### Band gap and formation energy of crystals of space group P-42_1m that contain silicon

The following data cover 9 crystals of space group P-42_1m that contain silicon. For each crystal they give the band gap and formation energy, calculated with PBEsol in VASP.

```
crystal,band gap (eV),formation energy (eV/atom)
ZrSiO4,2.7,-3.000
Y2Si3N4O3,2.7,-2.230
TiSiO4,1.5,-2.900
La2Si3N4O3,2.8,-2.217
Sc2Si3N4O3,2.4,-2.065
Sr2CdSi2O7,3.4,-2.762
Cr3SiP,0.0,0.046
NaSi5,0.0,0.110
Sr2MgSi2O7,4.5,-3.085
```

A single element is replaced by the next one down its group in the series Sc2Si3N4O3 2.4 eV, Y2Si3N4O3 2.7 eV, La2Si3N4O3 2.8 eV. Each replacement raises the band gap. In most cases, a larger band gap goes with a lower formation energy.

The trend does not hold for La2Si3N4O3 relative to TiSiO4. The band gap is larger for La2Si3N4O3 (2.8 eV) than for TiSiO4 (1.5 eV). The formation energy of La2Si3N4O3 (-2.217 eV/atom) is nonetheless higher than that of TiSiO4 (-2.900 eV/atom). The tendency also fails for Sr2CdSi2O7 and ZrSiO4. Of the two, Sr2CdSi2O7 has the larger band gap, at 3.4 eV, while ZrSiO4 has 2.7 eV. The formation energy of Sr2CdSi2O7, at -2.762 eV/atom, is higher than that of ZrSiO4, at -3.000 eV/atom.

The band gaps reported here come from PBEsol. They are usually smaller than measured values. The calculations do not establish that all of these crystals can be made. Several exist only as theoretical structures.